This table holds calculated net spin moment per atom and volume per atom of 9 crystals of space group Im-3m. Method: PBE+U, program: VASP. Mean atomic masses come from the formulas, not from the calculations.

| crystal | mean atomic mass (u) | net moment per atom (μB) | volume per atom (Å³) |
|---|---|---|---|
| LiEu4B3N6 | 52.23 | 2.0 | 14.7 |
| Rb4ZnNi3F12 | 40.57 | 0.1 | 14.2 |
| Gd4Rh7Sb6 | 122.35 | 0.0 | 20.3 |
| Cs4Fe3NiF12 | 49.29 | 0.5 | 16.0 |
| Eu4Rh6RuSi6 | 87.93 | 1.6 | 17.8 |
| Na4Mn3ZnF12 | 27.51 | 0.2 | 14.4 |
| Cs4MgCo3F12 | 48.04 | 0.5 | 15.6 |
| K4NiCu3F12 | 31.68 | 0.1 | 13.6 |
| Mn3IrF12 | 36.56 | 0.8 | 16.0 |

Net spin moment per atom ranges from 0.0 μB for Gd4Rh7Sb6 to 2.0 μB for LiEu4B3N6. Here the volume per atom says little about the net spin moment per atom. 6 crystals here contain fluorine. Their net spin moment per atom averages 0.4 μB, against 1.2 μB for the others.